Using VASP with G0W0@PBE, the minimum direct gaps were computed for 7 crystals of two elements. The table below summarises the results. Prior to these calculations, PBE had been used to relax the crystal structures. No calculation was needed for the mean atomic mass, which was derived from the formula of each crystal.

\begin{tabular}{lrr}
\hline
crystal & mean atomic mass (u) & minimum direct gap (eV) \\
\hline
RbI (rock salt) & 106.2 & 6.1 \\
HfO2 (Pa-3) & 70.2 & 5.8 \\
TlBr (zinc blende) & 142.1 & 4.9 \\
CaSe (rock salt) & 59.5 & 4.5 \\
AgBr (zinc blende) & 93.9 & 2.4 \\
Li3N (P6/mmm) & 8.7 & 2.0 \\
SnO2 (P4\_2/nmc) & 50.2 & 1.5 \\
\hline
\end{tabular}

A larger minimum direct gap was usually found in the crystals whose mean atomic mass was higher. This tendency did not hold for TlBr and RbI. Although TlBr had the higher mean atomic mass (142.1 u against 106.2 u), its minimum direct gap of 4.9 eV was smaller than the 6.1 eV of RbI. No crystal in the table exceeded RbI in minimum direct gap (6.1 eV), and none fell below SnO2 (1.5 eV).